# Data brief on crystals of three elements: elastic constant C11, elastic constant C12 and longitudinal speed of sound

This brief covers 10 crystals of three elements. The elastic constant C11, elastic constant C12 and longitudinal speed of sound in the table come from my PET-OMat-S calculations in UPET. The mean atomic mass is not a calculated result. It follows directly from the formula.

```
crystal,C11 (GPa),C12 (GPa),longitudinal speed of sound (km/s),mean atomic mass (u)
InNi4Ge3 (Im-3m),137.23,115.81,4.053,70.94
Al3Ga4N7 (R3m),359.43,102.24,8.271,32.71
AlFe3C (Pm-3m),449.46,100.05,7.707,41.31
TiAl3Co (P3m1),172.54,98.08,6.763,37.55
Co3Pt2Si10 (I4/mmm),228.25,74.91,5.617,56.52
YZn4Al8 (I4/mmm),87.90,63.70,4.681,43.56
YIn4N5 (I4/mmm),286.82,57.07,6.079,61.82
TlBiO3 (cubic perovskite),191.51,47.55,4.141,92.27
Al3Sb2As (I-4m2),101.14,21.17,4.907,66.56
Rb3SbSe4 (I-42m),16.02,9.56,2.220,86.76
```

As a rule, the longitudinal speed of sound is lower where the mean atomic mass is higher, with some exceptions. I note an exception in YIn4N5 and YZn4Al8. The mean atomic mass is 61.82 u for YIn4N5 and 43.56 u for YZn4Al8, and the longitudinal speed of sound is 6.079 km/s and 4.681 km/s, so the longitudinal speed of sound of YIn4N5 is higher.